## Shear modulus, Poisson's ratio, elastic constant C12 and elastic constant C44 of crystals that contain arsenic

Below are shear modulus, Poisson's ratio, elastic constant C12 and elastic constant C44 of 16 crystals that contain arsenic. All values were calculated with PET-OMat-S using UPET 0.3.1.

<table>
<tr><th>crystal</th><th>shear modulus (GPa)</th><th>Poisson's ratio</th><th>C12 (GPa)</th><th>C44 (GPa)</th></tr>
<tr><td>VMoAs2 (P3m1)</td><td>95.8</td><td>0.24</td><td>75.90</td><td>153.39</td></tr>
<tr><td>B3BiSbAs (P3m1)</td><td>74.7</td><td>0.19</td><td>47.35</td><td>68.18</td></tr>
<tr><td>CdAs2O6 (P-31m)</td><td>59.1</td><td>0.30</td><td>125.77</td><td>36.64</td></tr>
<tr><td>AlGa2As2N (I-4m2)</td><td>46.3</td><td>0.26</td><td>32.37</td><td>55.00</td></tr>
<tr><td>ZnSiAs2 (I-42d)</td><td>44.3</td><td>0.23</td><td>44.77</td><td>58.06</td></tr>
<tr><td>GdYAs2 (R-3m)</td><td>44.0</td><td>0.24</td><td>35.37</td><td>58.19</td></tr>
<tr><td>ScVAs2 (R-3m)</td><td>43.8</td><td>0.29</td><td>55.65</td><td>73.92</td></tr>
<tr><td>Ga3SbAs2 (I-4m2)</td><td>33.2</td><td>0.24</td><td>19.64</td><td>42.92</td></tr>
<tr><td>Ga5As4N (R3m)</td><td>31.5</td><td>0.29</td><td>56.65</td><td>33.34</td></tr>
<tr><td>AlGa2In2As5 (I-4m2)</td><td>31.2</td><td>0.26</td><td>21.98</td><td>40.54</td></tr>
<tr><td>In3As2N (I-4m2)</td><td>28.4</td><td>0.30</td><td>29.02</td><td>34.35</td></tr>
<tr><td>Al3Bi2As (P3m1)</td><td>26.1</td><td>0.26</td><td>28.10</td><td>23.97</td></tr>
<tr><td>MnRhBiAs (P3m1)</td><td>25.0</td><td>0.35</td><td>48.65</td><td>35.96</td></tr>
<tr><td>Mg3Cu3As4 (P-43m)</td><td>16.9</td><td>0.38</td><td>52.57</td><td>16.86</td></tr>
<tr><td>Li6CoAs2 (P-62m)</td><td>16.7</td><td>0.32</td><td>28.38</td><td>5.18</td></tr>
<tr><td>Hg3As2 (Pn-3m)</td><td>2.0</td><td>0.48</td><td>39.80</td><td>1.55</td></tr>
</table>

As a rule, the entries with higher Poisson's ratios show lower elastic constants C44. The trend breaks for ScVAs2 and Ga3SbAs2. Although the Poisson's ratio of ScVAs2 is higher, at 0.29 against 0.24, its elastic constant C44 of 73.92 GPa is higher than the 42.92 GPa of Ga3SbAs2. The Poisson's ratio ranges from 0.19 for B3BiSbAs to 0.48 for Hg3As2.